VASP was used to calculate formation energy and maximum atomic spin moment at the PBE level for 15 crystals of space group Cm, and the table reports the values obtained. Whether each of these crystals can actually be made is not determined by such calculations. Some are known only on paper.

| crystal | formation energy (eV/atom) | max. spin moment of an atom (μB) |
|---|---|---|
| Co5Cu | 0.07 | 1.6 |
| MnCrCd2Pt2 | 0.06 | 4.0 |
| MnZnPI | -0.16 | 4.0 |
| Y3TiO6 | -3.34 | 0.4 |
| KEuAl2Au2 | -0.37 | 6.6 |
| ZnFePBr | -0.10 | 2.7 |
| Nb3Co5Ni3 | -0.14 | 0.7 |
| LiMn2N2F2 | -1.21 | 3.8 |
| Zr3Mn8Zn | -0.13 | 1.8 |
| Cr8Si13Ge | -0.18 | 0.3 |
| Zr3Mn8Al | -0.20 | 1.7 |
| Al5FeNiCu3 | -0.22 | 1.3 |
| VOsGe | -0.12 | 1.3 |
| Ni5Cu | 0.04 | 0.6 |
| ZnNiSeS | -0.39 | 0.7 |

Maximum atomic spin moment ranges from 0.3 μB for Cr8Si13Ge to 6.6 μB for KEuAl2Au2. From these data, no systematic connection between formation energy and maximum atomic spin moment can be stated.